## Band gaps, computed for crystals of space group R-3c

Listed here are 12 crystals of space group R-3c with their band gaps. The values come from calculations with PBEsol+D3(BJ), run in GPAW 26.7.0. Relaxed structures served as input, obtained beforehand with PBEsol. Mean atomic masses in the table come directly from the formulas, not from the calculations.

| crystal | band gap (eV) | mean atomic mass (u) |
|---|---|---|
| LiNO3 | 3.064 | 13.8 |
| NaNO3 | 3.034 | 17.0 |
| Al2O3 | 6.041 | 20.4 |
| AlGaO3 | 3.028 | 28.9 |
| AgNO3 | 1.512 | 34.0 |
| CdCO3 | 2.757 | 34.5 |
| AlGaS3 | 1.153 | 38.6 |
| Ga2S3 | 0.588 | 47.1 |
| In2O3 | 1.109 | 55.5 |
| AlGaSe3 | 0.000 | 66.7 |
| Ga2Se3 | 0.000 | 75.3 |
| Cs6Br4O | 2.021 | 103.0 |

In most cases, a crystal whose band gap is larger has a lower mean atomic mass. Compared with Ga2S3, Cs6Br4O has a larger band gap, 2.021 eV against 0.588 eV. Even so, its mean atomic mass of 103.0 u is higher than that of Ga2S3, 47.1 u. Replacing one element by the next in its group lowers the band gap at each step: AlGaO3 3.028 eV, AlGaS3 1.153 eV, AlGaSe3 0.000 eV. Band gaps calculated with PBEsol+D3(BJ) are usually smaller than measured ones.